### Table of minimum direct gaps for crystals that contain gallium

The minimum direct gaps were calculated for 11 crystals that contain gallium. The method is LDA. The program is SIESTA. The crystal structures were relaxed beforehand with a different method, PBEsol. The column for mean atomic mass follows directly from each formula.

```json
[
  {"crystal": "GaAlSb2", "structure": "P3m1", "minimum direct gap (eV)": 0.354, "mean atomic mass (u)": 85.06},
  {"crystal": "GaIn4N5", "structure": "R-3m", "minimum direct gap (eV)": 0.397, "mean atomic mass (u)": 59.90},
  {"crystal": "AlGa4InAs6", "structure": "Cm", "minimum direct gap (eV)": 0.448, "mean atomic mass (u)": 72.52},
  {"crystal": "GaAsP2Se6", "structure": "P2_1", "minimum direct gap (eV)": 0.511, "mean atomic mass (u)": 68.04},
  {"crystal": "GaInN2", "structure": "Pmc2_1", "minimum direct gap (eV)": 0.599, "mean atomic mass (u)": 53.14},
  {"crystal": "Sc4GaInN6", "structure": "Pm", "minimum direct gap (eV)": 0.969, "mean atomic mass (u)": 37.37},
  {"crystal": "Sc3GaN4", "structure": "P-6m2", "minimum direct gap (eV)": 1.376, "mean atomic mass (u)": 32.58},
  {"crystal": "Sc3GaN4", "structure": "R-3m", "minimum direct gap (eV)": 1.463, "mean atomic mass (u)": 32.58},
  {"crystal": "GaCuO2", "structure": "R-3m", "minimum direct gap (eV)": 1.675, "mean atomic mass (u)": 41.32},
  {"crystal": "AlGa2InO6", "structure": "Cm", "minimum direct gap (eV)": 2.204, "mean atomic mass (u)": 37.72},
  {"crystal": "AlGaO3", "structure": "R3c", "minimum direct gap (eV)": 3.950, "mean atomic mass (u)": 28.94}
]
```

The mean atomic mass and the minimum direct gap tend to move in opposite directions. A higher mean atomic mass mostly goes with a smaller minimum direct gap. Compare AlGa2InO6 and Sc3GaN4 (P-6m2). AlGa2InO6 has a higher mean atomic mass, 37.72 u against 32.58 u. Yet its minimum direct gap is larger, 2.204 eV against 1.376 eV. Compare also GaCuO2 with Sc4GaInN6. GaCuO2 has the higher mean atomic mass of the two (41.32 u and 37.37 u). Even so, the minimum direct gap of GaCuO2 is larger: 1.675 eV, against 0.969 eV for Sc4GaInN6. Among the crystals, 3 contain oxygen. On average, their minimum direct gap is 2.610 eV. The remaining crystals average 0.765 eV.